Electronic permittivity, band gap, density and mean nearest-neighbour distance of crystals that contain phosphorus

For 9 crystals that contain phosphorus the table gives electronic permittivity, band gap, density and mean nearest-neighbour distance. The numbers were calculated with PBE+D3(BJ), run in the unnamed plane-wave code.

| crystal | structure | electronic relative permittivity | band gap (eV) | density (g/cm³) | mean nearest-neighbour distance (Å) |
|---|---|---|---|---|---|
| ZrPI | P3m1 | 12.563 | 1.433 | 5.241 | 2.69 |
| Zr3HfP4I4 | P3m1 | 12.230 | 1.436 | 5.706 | 2.68 |
| ZrHfP2I2 | Pm | 11.909 | 1.427 | 6.175 | 2.68 |
| ZrHf3P4I4 | P3m1 | 11.595 | 1.460 | 6.646 | 2.68 |
| HfPI | P3m1 | 11.280 | 1.498 | 7.121 | 2.68 |
| GaB3P2N2 | Imm2 | 7.598 | 1.253 | 2.801 | 1.71 |
| AlB3P2N2 | Imm2 | 7.534 | 1.016 | 2.208 | 1.70 |
| Al2PBrCl2 | P2/m | 3.857 | 1.925 | 2.477 | 2.26 |
| PF5 | I4/m | 1.909 | 6.003 | 2.656 | 1.62 |

- The highest electronic permittivity belongs to ZrPI, at 12.563, and the lowest electronic permittivity to PF5, at 1.909.
- Crystals with a higher electronic permittivity tend to have a larger mean nearest-neighbour distance as well, though not in every case.
- GaB3P2N2 breaks this: its electronic permittivity is higher than that of Al2PBrCl2, 7.598 against 3.857, yet its mean nearest-neighbour distance is smaller, 1.71 Å against 2.26 Å.
- The 5 crystals that contain iodine have a mean electronic permittivity of 11.915. For the others it is 5.224.